Here you will find 7 point defects in crystals that contain hafnium with their maximum gap near the Fermi level and maximum atomic spin moment, each value calculated using HSE03 as implemented in the unnamed code. Be aware that the structures were not relaxed with the same method. The relaxation was done earlier with PBEsol.

```
crystal    crystal structure                                      defect  max. gap near the Fermi level (eV)  max. spin moment of an atom (μB)
ZrHfGe2O8                I-4                  Ga-doped, cell of 24 atoms                               5.236                              0.14
MgHfTiO5                Amm2                  Ta-doped, cell of 48 atoms                               3.840                              0.51
ZrHfTi2O8                 Pm                  La-doped, cell of 48 atoms                               2.691                              0.66
Hf2TiO6                 C222                                      25% Ag                               2.502                              0.31
HfTi3O8                 C222  Ti vacancy (site 1 of 2), cell of 35 atoms                               2.494                              0.96
Hf3N2O3                 Cmcm                  Nb-doped, cell of 32 atoms                               2.432                              0.46
HfSiC2                    Cm                   B-doped, cell of 32 atoms                               0.232                              0.23
```

Of all entries, the Ti vacancy in HfTi3O8 has the largest maximum atomic spin moment (0.96 μB) and Ga-doped ZrHfGe2O8 has the smallest maximum atomic spin moment (0.14 μB). There is no clear trend linking the maximum gap near the Fermi level to the maximum atomic spin moment in this set.